In a series of VASP calculations with r2SCAN, the density of states near the Fermi level and density were determined for 11 crystals of space group R-3m that contain strontium, and the table summarizes the outcome.

```
crystal,DOS within 0.2 eV of the Fermi level (states/eV per atom),density (g/cm³)
SrAg4Sb2,0.13,7.7
CsSr4,1.35,2.5
BaSr4,1.31,2.8
Sr2N,0.29,3.5
SrSi2,0.16,3.3
SrGaAg2,0.46,6.3
SrGaCu2,0.45,5.7
SrLi2Ga,0.51,2.9
SrCu4As2,0.19,6.9
Sr4La,1.60,3.1
SrHfSb2,0.17,7.0
```

As a rule, though not without exceptions, the crystals with a higher density are those with a lower density of states near the Fermi level. An exception to the trend appears when SrGaAg2 is compared with SrSi2. The density of SrGaAg2, 6.3 g/cm³, is higher than that of SrSi2, 3.3 g/cm³, and still its density of states near the Fermi level is higher, 0.46 states/eV per atom against 0.16 states/eV per atom.

The same kind of deviation also occurs for Sr4La relative to BaSr4, where a higher density (3.1 g/cm³ versus 2.8 g/cm³) is accompanied by a density of states near the Fermi level that is higher (1.60 states/eV per atom versus 1.31 states/eV per atom). The density spans a range from 2.5 g/cm³ for CsSr4 up to 7.7 g/cm³ for SrAg4Sb2.